**Crystals that contain copper compared by density, formation energy and volume per atom**

Values: density, formation energy and volume per atom of 12 crystals that contain copper, obtained from vdW-DF-C09 calculations run in SIESTA 5.4.2. Unlike the other columns, the mean atomic mass is fixed by the formula.

```
crystal             density (g/cm³)  formation energy (eV/atom)  mean atomic mass (u)  volume per atom (Å³)
NiCu2 (fluorite)                7.9                      0.5962                    62                13.095
CoCuAuSn (P3m1)                10.9                      0.2669                   110                16.639
In2Cu3Bi (Amm2)                 9.1                      0.2042                   105                19.209
Cu2PdH2 (I4/mmm)                9.1                      0.0217                    47                 8.636
Al2Cu (P4/mmm)                  4.0                      0.0107                    39                16.275
Al2CuAg (P-6m2)                 6.2                     -0.0777                    56                14.999
ZnCu2GeTe2Se2 (P1)              5.7                     -0.1197                    85                24.912
TiAlCu6 (Pmm2)                  7.8                     -0.1266                    57                12.198
CuSn5O6 (P4mm)                  6.3                     -1.3508                    63                16.541
Sr2CuS2O (Immm)                 4.4                     -1.9035                    53                19.854
Sr2CuSO2 (Immm)                 4.8                     -1.9489                    50                17.550
ScGaCu2O4 (P2/m)                5.3                     -1.9742                    38                11.892
```

The density mostly rises with the formation energy: a higher formation energy tends to come with a higher density. The trend fails for Al2Cu against CuSn5O6. With the higher formation energy (0.0107 eV/atom against -1.3508 eV/atom), Al2Cu has the lower density (4.0 g/cm³ against 6.3 g/cm³). Averaged over the 4 crystals that contain oxygen, the density is 5.2 g/cm³, against 7.6 g/cm³ for the remainder.